This table gives defect formation energy, maximum atomic spin moment and density of states near the Fermi level for 11 point defects in crystals that contain cobalt. None of these values are measured. They come from PBEsol calculations carried out in VASP.

```
crystal	crystal structure	defect	defect formation energy (eV)	max. spin moment of an atom (μB)	DOS within 0.4 eV of the Fermi level (states/eV per atom)
Li3FeCo2O6	C2/m	O vacancy (next to 2 Co, 1 Fe and 3 Li), cell of 35 atoms	3.0	3.82	0.292
Al4CoNiPt2	Amm2	Co vacancy, +1.5% biaxial strain in the (001) plane, cell of 31 atoms	0.7	0.36	0.451
BeCo2Si	Heusler	Co-on-Be antisite, cell of 32 atoms	1.9	0.80	0.602
Ti2Al3Co	Pmm2	Al vacancy (site 5 of 6), cell of 47 atoms	2.3	0.80	0.774
GaFe3Co4	P4/mmm	Ga-on-Co antisite, cell of 32 atoms	0.5	2.72	0.777
ScInCo6N2	P4/mmm	N vacancy, cell of 39 atoms	1.0	0.99	0.799
TaCo3Ni3Mo	Amm2	Co-on-Mo antisite, cell of 32 atoms	1.1	1.83	0.859
MnFeCoNi5	P4/mmm	Co-on-Ni antisite (next to 4 Mn and 8 Ni), cell of 32 atoms	0.3	3.08	0.962
FeCo2Ni4Pt	P-4m2	Pt-on-Fe antisite, cell of 32 atoms	0.0	2.70	1.170
CoRh	WC type	Rh vacancy, +2% biaxial strain in the (0001) plane, cell of 35 atoms	2.6	1.89	1.317
CeCoSi	P4/nmm	Co-on-Si antisite, cell of 24 atoms	2.1	0.33	2.601
```

In this table there is no clear relation between the density of states near the Fermi level and the defect formation energy. With densities of states near the Fermi level of 0.774 states/eV per atom and 0.777 states/eV per atom, the Al vacancy in Ti2Al3Co and the Ga-on-Co antisite in GaFe3Co4 are hardly different in this respect. Their defect formation energies, 2.3 eV and 0.5 eV, are clearly apart. For the defects, two points apply: they are neutral, and their energies are for atoms exchanged with the pure elements.